For 17 single layers, the electron affinity and effective electron mass given below were obtained from PBEsol calculations performed in VASP.

```json
[
  {"crystal": "Sr3SO6", "electron affinity (eV)": 1.580, "electron mass (mₑ)": 0.618},
  {"crystal": "CaHI", "electron affinity (eV)": 2.719, "electron mass (mₑ)": 0.454},
  {"crystal": "GaN", "electron affinity (eV)": 3.036, "electron mass (mₑ)": 0.249},
  {"crystal": "W3Se2S4", "electron affinity (eV)": 3.615, "electron mass (mₑ)": 0.305},
  {"crystal": "HgSnSe2", "electron affinity (eV)": 4.217, "electron mass (mₑ)": 0.344},
  {"crystal": "MnCdBr4", "electron affinity (eV)": 4.420, "electron mass (mₑ)": 0.675},
  {"crystal": "CrSiTe3", "electron affinity (eV)": 4.568, "electron mass (mₑ)": 0.674},
  {"crystal": "PtSnS4", "electron affinity (eV)": 4.839, "electron mass (mₑ)": 0.500},
  {"crystal": "Bi3SbTe3Se3", "electron affinity (eV)": 4.890, "electron mass (mₑ)": 0.097},
  {"crystal": "ScSbSe3", "electron affinity (eV)": 4.994, "electron mass (mₑ)": 0.188},
  {"crystal": "Bi4Se5S", "electron affinity (eV)": 5.109, "electron mass (mₑ)": 0.112},
  {"crystal": "Sn3Se4S2", "electron affinity (eV)": 5.221, "electron mass (mₑ)": 0.326},
  {"crystal": "SnPbI6", "electron affinity (eV)": 5.277, "electron mass (mₑ)": 1.120},
  {"crystal": "WMoO4", "electron affinity (eV)": 5.376, "electron mass (mₑ)": 0.412},
  {"crystal": "Hf2TiSnS8", "electron affinity (eV)": 5.785, "electron mass (mₑ)": 0.342},
  {"crystal": "TiSeS", "electron affinity (eV)": 5.814, "electron mass (mₑ)": 0.652},
  {"crystal": "HfSn3Se4S4", "electron affinity (eV)": 5.836, "electron mass (mₑ)": 0.367}
]
```

In this set, electron affinity and effective electron mass do not appear to be related in any clear way. Although the electron affinity of Sn3Se4S2 (5.221 eV) is close to that of SnPbI6 (5.277 eV), the effective electron mass is 0.326 mₑ for Sn3Se4S2 and 1.120 mₑ for SnPbI6.